This table holds 10 point defects in crystals that contain gallium. For each one it gives the maximum gap near the Fermi level, distance to the site's neighbours and change in volume per atom, as calculated with PBEsol in the unnamed plane-wave code.

\begin{tabular}{lrrrrr}
\hline
crystal & crystal structure & defect & max. gap near the Fermi level (eV) & mean distance to neighbours (Å) & change in volume (\%) \\
\hline
Al5GaAs2P4 & P3m1 & Pb-doped, cell of 48 atoms & 0.542 & 2.64 & 1.20 \\
Al3Ga2InN6 & Pm & Se-doped, cell of 24 atoms & 0.690 & 2.37 & 6.72 \\
GaInP2 & Pmn2\_1 & Zn-doped, cell of 32 atoms & 1.022 & 2.36 & -0.37 \\
YScGaN3 & P3m1 & Cd-doped, cell of 24 atoms & 1.051 & 2.35 & 1.32 \\
AlGaO3 & Cm & Pb-doped, cell of 30 atoms & 1.735 & 2.28 & 4.69 \\
Ga4GeO8 & C2/m & 6.25\% S & 1.577 & 2.24 & 5.08 \\
InGaZnO4 & R3m & As-doped, cell of 28 atoms & 1.091 & 2.20 & 0.26 \\
ScAl2GaN4 & Pm & Zr-doped, +3\% biaxial strain in the (010) plane, cell of 32 atoms & 2.239 & 2.11 & 0.03 \\
AlGa3O6 & R3 & 16.7\% Ge & 2.394 & 2.08 & 2.53 \\
Ga2O3 & R-3c & 16.7\% N & 1.483 & 2.03 & 1.94 \\
\hline
\end{tabular}

The distance to the site's neighbours ranges from 2.03 Å for Ga2O3 with 16.7% N to 2.64 Å for Pb-doped Al5GaAs2P4. Crystals with a larger distance to the site's neighbours mostly have a smaller maximum gap near the Fermi level. There are exceptions. Among the departures from this tendency is Pb-doped AlGaO3. Its distance to the site's neighbours of 2.28 Å exceeds the 2.20 Å of As-doped InGaZnO4, whereas its maximum gap near the Fermi level (1.735 eV) is larger than the 1.091 eV found for As-doped InGaZnO4. A further case does not fit either. For Zr-doped ScAl2GaN4 the distance to the site's neighbours is 2.11 Å, and for Ga2O3 with 16.7% N it is 2.03 Å. The distance to the site's neighbours of Zr-doped ScAl2GaN4 is therefore larger. Its maximum gap near the Fermi level, however, is larger: 2.239 eV for Zr-doped ScAl2GaN4 and 1.483 eV for Ga2O3 with 16.7% N.